**Calculated volume per atom, maximum zone-centre phonon frequency without LO shift, bulk modulus and formation energy of crystals of space group P3m1 that contain antimony**

Listed below are 8 crystals of space group P3m1 that contain antimony with their volume per atom, maximum zone-centre phonon frequency without LO shift, bulk modulus and formation energy. The values were calculated in the unnamed plane-wave code at the r2SCAN level.

| crystal | volume per atom (Å³) | max. phonon at Γ, no LO shift (cm⁻¹) | bulk modulus (GPa) | formation energy (eV/atom) |
|---|---|---|---|---|
| AlB2Sb2As | 19.8 | 607.6 | 89.9 | 0.07 |
| AlGa5SbP5 | 21.6 | 446.9 | 79.7 | −0.45 |
| AlGa3In2Sb6 | 31.1 | 316.4 | 48.8 | −0.22 |
| AlGaIn4Sb6 | 33.2 | 308.8 | 46.1 | −0.22 |
| Ga3InSb4 | 30.4 | 216.8 | 48.1 | −0.20 |
| CuPdSnSb | 19.6 | 216.1 | 100.7 | −0.24 |
| GaIn2Sb2As | 30.9 | 212.9 | 50.1 | −0.26 |
| GaInSb2 | 32.0 | 206.9 | 47.0 | −0.20 |

The volume per atom ranged from 19.6 Å³ for CuPdSnSb to 33.2 Å³ for AlGaIn4Sb6. Crystals with a larger volume per atom mostly had a lower bulk modulus.

The tendency did not hold for AlGa3In2Sb6 and Ga3InSb4. AlGa3In2Sb6 had a volume per atom of 31.1 Å³ and a bulk modulus of 48.8 GPa, while Ga3InSb4 had 30.4 Å³ and 48.1 GPa, so the larger volume per atom came with the higher bulk modulus. Of the crystals in the table, 5 contain indium. Their volume per atom averaged 31.5 Å³, whereas the others averaged 20.3 Å³.